This table collects calculated minimum direct gap and volume per atom for 9 crystals of space group P-3m1. The method throughout is MS2, and the program is VASP 6.6.1. Unlike the other columns, the mean atomic mass was not calculated but simply taken from the formula.

| crystal | mean atomic mass (u) | minimum direct gap (eV) | volume per atom (Å³) |
|---|---|---|---|
| SrMg2N2 | 32.85 | 2.1 | 14.286 |
| Mg2CdN2 | 37.81 | 1.0 | 12.593 |
| Sc2InN3 | 41.13 | 2.4 | 11.838 |
| Y2O3 | 45.16 | 4.8 | 13.456 |
| Mg3Sb2 | 63.29 | 1.4 | 25.876 |
| CaMg2Sb2 | 66.44 | 1.7 | 28.397 |
| Cs2PtC2 | 96.98 | 1.3 | 29.148 |
| Cs2PtSi2 | 103.41 | 0.5 | 44.383 |
| Cs2PtGe2 | 121.23 | 0.4 | 45.044 |

Broadly, the minimum direct gap moves against the volume per atom: a larger volume per atom mostly goes with a smaller minimum direct gap. One exception is CaMg2Sb2. Its volume per atom is larger than that of Mg2CdN2 (28.397 Å³ against 12.593 Å³), yet its minimum direct gap is larger (1.7 eV against 1.0 eV). A simple case is the series Cs2PtC2 1.3 eV, Cs2PtSi2 0.5 eV, Cs2PtGe2 0.4 eV: one element steps down its group, and with every step the minimum direct gap falls.